For 11 films that contain nitrogen I have put together the surface energy and work function below. None of these numbers are measured. They come from PBEsol calculations run in VASP.

```
crystal         crystal structure    film  surface energy (J/m²)  work function (eV)
Sc2InN3(100)               P2_1/m  11.1 Å                  2.498                 5.2
Ta2N3(100)                   Pnma   8.2 Å                  2.131                 4.9
ZnCdNF(11-20)                P3m1   8.5 Å                  0.666                 4.7
Ti2SnBrN3(110)             P4/mmm   8.6 Å                 −0.172                 4.4
TaN(10-10)              NiAs type   7.5 Å                  2.479                 4.4
WMoN2(100)                   Pmm2   4.3 Å                  2.321                 4.3
MgAgN(010)                   Pnma   7.1 Å                  1.223                 4.3
TaNbCN(11-20)                 R3m   4.7 Å                  3.112                 4.2
MoN(110)                   I4/mmm   6.0 Å                  1.980                 3.7
ZrHf3N4(11-20)               R-3m   6.4 Å                  3.051                 3.4
Hf4TiN5(110)               I4/mmm   4.5 Å                  1.739                 2.8
```

The surface energy ranges from −0.172 J/m² for Ti2SnBrN3(110) up to 3.112 J/m² for TaNbCN(11-20). There is no clear pattern linking the work function to the surface energy in these data.